The following table reports calculated elastic constant C44 and longitudinal speed of sound for 16 crystals that contain rhodium, obtained with PBEsol in VASP.

<table>
<tr><th>crystal</th><th>structure</th><th>C44 (GPa)</th><th>longitudinal speed of sound (km/s)</th></tr>
<tr><td>Rh7W</td><td>Fm-3m</td><td>216.1</td><td>6.30</td></tr>
<tr><td>TiRh3</td><td>Cu3Au type</td><td>191.6</td><td>6.51</td></tr>
<tr><td>Al4CoRh2Ru</td><td>P4mm</td><td>126.7</td><td>6.92</td></tr>
<tr><td>Fe2CoRh</td><td>Heusler</td><td>114.0</td><td>5.78</td></tr>
<tr><td>CoRh</td><td>WC type</td><td>104.2</td><td>6.13</td></tr>
<tr><td>HfRh3B</td><td>Pm-3m</td><td>94.8</td><td>5.73</td></tr>
<tr><td>V3Rh</td><td>Pm-3n</td><td>93.9</td><td>6.94</td></tr>
<tr><td>NbRhGe</td><td>half-Heusler</td><td>92.0</td><td>5.81</td></tr>
<tr><td>Nb3Rh</td><td>Pm-3n</td><td>68.5</td><td>6.01</td></tr>
<tr><td>Nb6CoRh</td><td>Pm-3</td><td>67.0</td><td>6.03</td></tr>
<tr><td>RhBi</td><td>NiAs type</td><td>65.9</td><td>3.95</td></tr>
<tr><td>AlRh</td><td>NiAs type</td><td>62.0</td><td>6.08</td></tr>
<tr><td>Li2InRh</td><td>F-43m</td><td>50.1</td><td>4.27</td></tr>
<tr><td>SrRh2P2</td><td>I4/mmm</td><td>26.8</td><td>4.82</td></tr>
<tr><td>KRh2P2</td><td>I4/mmm</td><td>19.8</td><td>4.60</td></tr>
<tr><td>LiLa2Rh2</td><td>P4/mbm</td><td>15.2</td><td>3.47</td></tr>
</table>

Of all entries, the longitudinal speed of sound is highest for V3Rh, at 6.94 km/s, and lowest for LiLa2Rh2, at 3.47 km/s. In general, the elastic constant C44 increases with the longitudinal speed of sound, so that a higher longitudinal speed of sound mostly goes along with a higher elastic constant C44. This trend is not without exceptions. AlRh has a higher longitudinal speed of sound than HfRh3B (6.08 km/s against 5.73 km/s), yet its elastic constant C44 is lower (62.0 GPa against 94.8 GPa). The same kind of exception also holds for V3Rh and Rh7W, where the longitudinal speed of sound of V3Rh (6.94 km/s) is higher than that of Rh7W (6.30 km/s), although the elastic constant C44 of V3Rh (93.9 GPa) is lower than the 216.1 GPa of Rh7W.